Crystals that contain indium: formation energy and volume per atom

Calculations with r2SCAN in the unnamed plane-wave code supply the formation energy and volume per atom of the 14 crystals that contain indium shown below.

```
crystal         structure  formation energy (eV/atom)  volume per atom (Å³)
GaInF6                R-3                      -2.859                 12.98
In2SbP              P-4m2                      -0.257                 30.24
Ga3In4As7             R3m                      -0.387                 26.02
In4Ag3               Amm2                       0.001                 21.75
GaInAs2             P-4m2                      -0.401                 25.53
In3BN4              P-43m                      -0.066                 12.50
In8CoCuPd2         I4/mmm                      -0.239                 20.91
Ga2In4As3N3          P3m1                      -0.055                 19.81
Sc2Ga5InN8          P-42m                      -0.816                 12.60
AlIn2P2N             P3m1                      -0.174                 20.33
V5In                 Cmmm                       0.019                 14.48
Na2In              I4/mcm                      -0.131                 31.70
In2CuIr            P4/mmm                      -0.008                 16.79
In2Sn        antifluorite                       0.054                 30.77
```

Within this set of crystals, the volume per atom shows no evident dependence on the formation energy. A mean formation energy of -0.904 eV/atom is found for the 5 crystals that contain gallium, and one of -0.089 eV/atom for all other crystals in the table. The values of formation energy lie between -2.859 eV/atom, found for GaInF6, and 0.054 eV/atom, found for In2Sn.

Whether each of these crystals can actually be prepared is not established by such calculations. Some are known only as theoretical structures.